# Crystals of three elements compared by elastic constant C33 and minimum direct gap

The following table gives elastic constant C33 and minimum direct gap for each of 11 crystals of three elements, as calculated at the PBEsol level in SIESTA.

```
crystal   structure  C33 (GPa)  minimum direct gap (eV)
YAlN2        P4/mmm      360.0                     0.43
KSnP         P6_3mc       50.4                     0.83
NaNbS2     P6_3/mmc      145.0                     1.40
MgCdSe2        P3m1       75.1                     1.41
KICl2          R-3m       16.1                     2.15
ScInO3          R32      223.4                     2.93
LiNbO3          R3c      231.3                     3.36
Na4LiBr5     I4/mmm       49.2                     4.22
CsKBr2        P-3m1       28.9                     4.40
LiYO2      I4_1/amd       82.4                     4.45
K2MgF4       I4/mmm      104.3                     6.75
```

For these crystals, knowing the elastic constant C33 says little about the minimum direct gap.